Change in volume per atom and distance to the site's neighbours of point defects in crystals that contain chlorine

For each of 19 point defects in crystals that contain chlorine, the workflow calculated the change in volume per atom and distance to the site's neighbours with MACE-MPA-0+D3(BJ), using MACE 0.3.16. The results are collected in the following table.

<table>
<tr><th>crystal</th><th>crystal structure</th><th>defect</th><th>change in volume (%)</th><th>mean distance to neighbours (Å)</th></tr>
<tr><td>ZrCl4</td><td>P2/c</td><td>I-doped, cell of 30 atoms</td><td>2.780</td><td>2.92</td></tr>
<tr><td>LiInAsCl</td><td>R3m</td><td>I-doped, cell of 28 atoms</td><td>2.147</td><td>2.82</td></tr>
<tr><td>Ba2BrClF2</td><td>P4mm</td><td>O-doped, cell of 24 atoms</td><td>0.261</td><td>2.99</td></tr>
<tr><td>Hg3S2Cl2</td><td>I2_13</td><td>25% Se</td><td>-0.496</td><td>2.68</td></tr>
<tr><td>AlCl3</td><td>C2/m</td><td>12.5% Zn, −1.5% biaxial strain in the (001) plane</td><td>-1.145</td><td>2.43</td></tr>
<tr><td>Li5NCl2</td><td>R-3m</td><td>C-doped, cell of 32 atoms</td><td>1.254</td><td>2.13</td></tr>
<tr><td>SrCl2</td><td>fluorite</td><td>S-doped, cell of 24 atoms</td><td>-0.874</td><td>2.91</td></tr>
<tr><td>LiCl</td><td>rock salt</td><td>S-doped, cell of 54 atoms</td><td>2.599</td><td>2.37</td></tr>
<tr><td>MgCdCl4</td><td>C2/m</td><td>Sb-doped, cell of 36 atoms</td><td>2.380</td><td>2.69</td></tr>
<tr><td>CuBiSCl2</td><td>Cmcm</td><td>I-doped, cell of 30 atoms</td><td>3.603</td><td>2.69</td></tr>
<tr><td>CaCl2</td><td>Pnnm</td><td>25% S</td><td>-1.837</td><td>2.79</td></tr>
<tr><td>CsRbLiInCl6</td><td>F-43m</td><td>Cd-doped, cell of 40 atoms</td><td>0.316</td><td>2.66</td></tr>
<tr><td>AgCl</td><td>rock salt</td><td>12.5% S</td><td>-1.389</td><td>2.57</td></tr>
<tr><td>Al2PBrCl2</td><td>P2/m</td><td>Ti-doped, cell of 24 atoms</td><td>0.793</td><td>2.39</td></tr>
<tr><td>CsKScAgCl6</td><td>F-43m</td><td>Mg-doped, cell of 40 atoms</td><td>-1.699</td><td>2.54</td></tr>
<tr><td>Sn2AsPCl2</td><td>Pm</td><td>25% S</td><td>-1.347</td><td>2.55</td></tr>
<tr><td>PaCl5</td><td>C2/c</td><td>16.7% Hf</td><td>-1.735</td><td>2.56</td></tr>
<tr><td>MgZnCl4</td><td>C2/m</td><td>Bi-doped, +1.6% biaxial strain in the (100) plane, cell of 36 atoms</td><td>2.578</td><td>2.71</td></tr>
<tr><td>SbI3Cl8</td><td>P-1</td><td>16.7% Se</td><td>-1.548</td><td>2.61</td></tr>
</table>

No clear connection between the distance to the site's neighbours and the change in volume per atom can be seen in these results.